Here are 10 crystals of space group P2_1/m. The columns show mean nearest-neighbour distance and formation energy. These are calculated values. The method is PBE, and the program is CP2K.

```
crystal	mean nearest-neighbour distance (Å)	formation energy (eV/atom)
ZrGeO4	1.8624	-2.41
Si3C	2.0256	0.65
ZrHfO4	2.0587	-3.49
VCo2NiSi2	2.3111	-0.46
Ni2SiGe	2.3207	-0.36
VCo2PdSi2	2.3394	-0.49
VCo2PtSi2	2.3441	-0.51
Re2SbS2	2.4270	-0.10
TiPdSi2	2.4406	-0.49
ZrHfSi2	2.6014	-0.92
```

The formation energy and the mean nearest-neighbour distance show no clear relation in this table. Among these crystals, ZrHfSi2 has the largest mean nearest-neighbour distance. ZrGeO4 has the smallest one. Consider VCo2NiSi2 2.3111 Å, VCo2PdSi2 2.3394 Å, VCo2PtSi2 2.3441 Å. One element is replaced by the next in its group. The mean nearest-neighbour distance goes up each time.

Not all of these crystals may be possible to make. Calculations of this kind cannot tell. Some are known only on paper.